The table below lists the Poisson's ratio, maximum zone-centre phonon frequency without LO shift, longitudinal speed of sound and bulk modulus of 9 crystals of space group Cm, all calculated with Stillinger-Weber in LAMMPS 22 Jul 2025.

```
crystal,Poisson's ratio,"max. phonon at Γ, no LO shift (cm⁻¹)",longitudinal speed of sound (km/s),bulk modulus (GPa)
Cd6TeSe5,0.2647,255.2,3.9,51.23
Cd2Hg2SeS3,0.2866,363.6,4.0,60.88
ZnCd2Te3,0.3070,258.7,3.6,46.44
ZnCd2Hg2S5,0.3096,426.0,4.2,65.61
ZnCd3HgTe5,0.3147,255.6,3.3,44.52
ZnCdHg4Se6,0.3203,293.3,3.4,54.59
ZnCdHg4S6,0.3280,411.3,3.9,67.34
ZnCdHg4Te6,0.3358,248.4,3.0,44.15
Hg2SeS,0.3398,337.7,3.3,59.39
```

Of the crystals in the table, Hg2SeS had the highest Poisson's ratio, at 0.3398, and Cd6TeSe5 the lowest Poisson's ratio, at 0.2647. On the whole, the Poisson's ratio was lower where the longitudinal speed of sound was higher, although the tendency was not strict.

Against this tendency, ZnCd2Hg2S5 had a higher longitudinal speed of sound than Cd6TeSe5 (4.2 km/s against 3.9 km/s) but a Poisson's ratio that was higher (0.3096 against 0.2647). We compared the 6 crystals that contain zinc with the rest: their mean Poisson's ratio was 0.3192, compared with 0.2970 for the others.